Here we have 9 point defects in crystals that contain zinc, and for each one the change in volume per atom, maximum gap near the Fermi level and distance to the site's neighbours were calculated with PBEsol, using VASP.

| crystal | crystal structure | defect | change in volume (%) | max. gap near the Fermi level (eV) | mean distance to neighbours (Å) |
|---|---|---|---|---|---|
| ZnSnSe2 | Pm | Au-doped, cell of 32 atoms | -1.2 | 0.3 | 3.187 |
| ZnHgS2 | P3m1 | In-doped, cell of 32 atoms | 0.6 | 0.3 | 2.480 |
| Zn4TeSeS2 | Pmm2 | 12.5% Cl, −3% biaxial strain in the (010) plane | 2.0 | 0.7 | 2.562 |
| ZnSnO3 | R3c | Au-doped, cell of 40 atoms | 1.7 | 0.8 | 2.182 |
| MgZnO2 | C2/m | Ag-doped, cell of 36 atoms | 1.8 | 1.1 | 2.258 |
| Zn4Be2Se3S3 | Cm | Cl-doped, cell of 36 atoms | 1.0 | 1.8 | 2.456 |
| ZnS | zinc blende | 6.25% P | 0.1 | 1.9 | 2.286 |
| Mg2ZnO3 | P-3m1 | B-doped, cell of 24 atoms | 6.3 | 2.6 | 2.010 |
| ZnN2O6 | Pa-3 | Ga-doped, cell of 36 atoms | -1.8 | 3.2 | 2.002 |

Of all the crystals here, the distance to the site's neighbours is largest for Au-doped ZnSnSe2 (3.187 Å) and smallest for Ga-doped ZnN2O6 (2.002 Å). If you sort by distance to the site's neighbours, the maximum gaps near the Fermi level tend to drop as you go, so a larger distance to the site's neighbours mostly goes with a smaller maximum gap near the Fermi level. An exception is Cl-doped Zn4Be2Se3S3: its distance to the site's neighbours is larger than that of Au-doped ZnSnO3 (2.456 Å against 2.182 Å), yet its maximum gap near the Fermi level is larger (1.8 eV against 0.8 eV).